## Static permittivity, volume per atom and refractive index of crystals that contain bromine

For 11 crystals that contain bromine, we calculate the static permittivity, volume per atom and refractive index with PBE+D3(BJ), running the calculations in the unnamed plane-wave code, and collect the results in the table below.

| crystal | static relative permittivity | volume per atom (Å³) | long-wavelength refractive index |
|---|---|---|---|
| Be2I3Br (Cm) | 4.64 | 31.97 | 1.919 |
| Sc2Br3Cl3 (R3) | 7.51 | 27.96 | 1.950 |
| Sc2I3Br3 (R3) | 8.76 | 33.69 | 2.214 |
| Sc2Br3F3 (R3) | 6.74 | 23.12 | 1.818 |
| Cd3Br5Cl (Cm) | 8.02 | 28.52 | 2.005 |
| Cd3Br2Cl4 (P-1) | 7.39 | 26.64 | 1.915 |
| BeIBr (Ima2) | 4.44 | 30.36 | 1.864 |
| BeBr2 (Ibam) | 4.07 | 26.44 | 1.761 |
| NbS2Br2 (C2/m) | 6.87 | 23.88 | 2.449 |
| Be2IBr3 (Cm) | 4.22 | 28.58 | 1.807 |
| Sc2H3Br3 (R32) | 11.31 | 15.91 | 2.536 |

The volume per atom ranges from 15.91 Å³ for Sc2H3Br3 up to 33.69 Å³ for Sc2I3Br3. In these crystals, the static permittivity does not follow the volume per atom in any clear way. The mean volume per atom reaches 31.15 Å³ in the 4 crystals that contain iodine and 24.64 Å³ in the remaining crystals. Similar volumes per atom do not guarantee similar static permittivities. Cd3Br5Cl has 28.52 Å³ and 8.02, while Be2IBr3 has 28.58 Å³ and 4.22.